The values below are density and mean nearest-neighbour distance of 14 crystals of space group Pmmm that contain selenium, computed with PBEsol as implemented in the unnamed code. Values of mean atomic mass follow from each formula and are not outputs of the calculations.

```
crystal	density (g/cm³)	mean nearest-neighbour distance (Å)	mean atomic mass (u)
HfTa3Se8	8.05	2.54	112.76
AlInSe2	5.43	2.63	74.94
Ge4Se3S	5.56	2.73	69.94
Cd4Se3S	6.90	2.76	89.83
Ca3GeSe4	4.31	2.88	63.59
Sn4Se3S	6.01	2.93	92.98
Ca3SnSe4	4.46	2.94	69.35
Ca3PbSe4	5.08	2.95	80.41
Zn2Pb2Te3Se	7.67	2.95	125.87
Pb4Se3S	8.21	3.01	137.22
Mg2Pb2Te3Se	6.67	3.02	115.60
Ge2Pb2Te3Se	7.40	3.02	127.68
Pb6Te3SeS2	8.14	3.05	147.42
Sn2Pb2Te3Se	7.44	3.11	139.20
```

The largest mean nearest-neighbour distance in the table belongs to Sn2Pb2Te3Se (3.11 Å), the smallest to HfTa3Se8 (2.54 Å). Most crystals with a higher mean atomic mass also show a larger mean nearest-neighbour distance, although the pattern is not strict. Compare HfTa3Se8 and Ca3SnSe4: the mean atomic mass is 112.76 u for HfTa3Se8 and 69.35 u for Ca3SnSe4, yet the mean nearest-neighbour distance of HfTa3Se8, 2.54 Å, is smaller than that of Ca3SnSe4, 2.94 Å. The series Ge4Se3S 2.73 Å, Sn4Se3S 2.93 Å, Pb4Se3S 3.01 Å changes only one element, down its group, and the mean nearest-neighbour distance increases each time.